**Overview of the densities of crystals of four elements**

The table below lists the densities of 8 crystals of four elements, which I calculated with PET-MAD-S 1.6 in UPET. The mean atomic mass follows from the formula alone and is not a result of the calculations.

```
crystal     structure  density (g/cm³)  mean atomic mass (u)
Al2Ga2Sb3P       Amm2              4.6                 73.71
Si6GeSn2C7       P3m1              4.6                 35.16
CdCu2SnS4         I-4              4.8                 60.81
LuAgAs4O12        P-1              5.1                 43.03
AlCdAgTe3          Cm              5.4                105.01
ZnCdHgS3         Imm2              5.6                 79.09
ZnHgTeS            Cm              6.5                106.41
HfTaMoC3        P-3m1             12.1                 81.90
```

As a rule, though with some exceptions, I find a higher density for crystals whose mean atomic mass is higher. For Al2Ga2Sb3P and LuAgAs4O12, the trend is reversed: Al2Ga2Sb3P has the higher mean atomic mass of the two (73.71 u and 43.03 u), but the density of Al2Ga2Sb3P (4.6 g/cm³) is lower than that of LuAgAs4O12 (5.1 g/cm³). Even with heavier atoms, Al2Ga2Sb3P is less dense than LuAgAs4O12. The reason is the volume per atom, which is 26.84 Å³ for Al2Ga2Sb3P and 13.90 Å³ for LuAgAs4O12.